Calculated density, maximum zone-centre phonon frequency without LO shift and formation energy for 10 crystals that contain mercury. Method PBEsol, program GPAW. Mean atomic mass: taken from the formula, not computed.

```
crystal,density (g/cm³),mean atomic mass (u),"max. phonon at Γ, no LO shift (cm⁻¹)",formation energy (eV/atom)
Ta2HgMo (Heusler),15.6,164.6,188.18,0.274
Hg3Bi (Fm-3m),13.4,202.7,59.68,0.060
HgPb (WC type),12.7,203.9,90.01,0.002
Ba2HgTeO6 (Fm-3m),7.7,69.9,694.09,-1.823
ZnHg2Se3 (I-4m2),7.3,117.2,199.99,-0.361
Li2HgSn (F-43m),7.3,83.3,286.54,-0.390
HgCdSe2 (P3m1),6.8,117.7,181.58,-0.393
Cu2HgSiTe3S (Cm),6.4,96.3,437.06,-0.165
Zn3HgTe2Se2 (Pmm2),6.3,101.2,211.40,-0.421
Cd3HgSe2S2 (Pmm2),6.0,95.0,270.01,-0.502
```

Crystals with a higher mean atomic mass mostly have a lower maximum zone-centre phonon frequency without LO shift. Ta2HgMo vs HgCdSe2: the mean atomic mass of Ta2HgMo is higher (164.6 u vs 117.7 u), its maximum zone-centre phonon frequency without LO shift higher (188.18 cm⁻¹ vs 181.58 cm⁻¹). Contrary to the trend. The highest maximum zone-centre phonon frequency without LO shift belongs to Ba2HgTeO6 (694.09 cm⁻¹) and the lowest to Hg3Bi (59.68 cm⁻¹).

Calculations like these say nothing about whether each crystal can actually be made. Some of them exist only on paper.